We calculated the formation energy and net spin moment per atom outside the frozen 4f shells of 7 crystals of space group I4_1/amd with PBE, using VASP 6.6.1, and collected the results in the table below.

| crystal | formation energy (eV/atom) | net moment per atom, without frozen 4f (μB) |
|---|---|---|
| ErNi9Ge2 | -0.339 | 0.000 |
| DyCo8NiSi2 | -0.340 | 0.676 |
| PrCo9Ge2 | -0.128 | 0.835 |
| DyNi9P2 | -0.457 | 0.000 |
| TbFe8NiSi2 | -0.253 | 1.326 |
| NdMn9Si2 | -0.121 | 0.746 |
| ErFe9Ge2 | -0.119 | 1.551 |

If we take only the 4 crystals that contain nickel, the mean net spin moment per atom outside the frozen 4f shells is 0.501 μB. For the rest it is 1.044 μB. On the whole, the formation energy goes up with the net spin moment per atom outside the frozen 4f shells: where the net spin moment per atom outside the frozen 4f shells is larger, the formation energy is mostly higher too. The trend does not hold for TbFe8NiSi2 and NdMn9Si2. The net spin moment per atom outside the frozen 4f shells is 1.326 μB for TbFe8NiSi2 and 0.746 μB for NdMn9Si2, while the formation energy is -0.253 eV/atom for TbFe8NiSi2, which is lower than the -0.121 eV/atom of NdMn9Si2.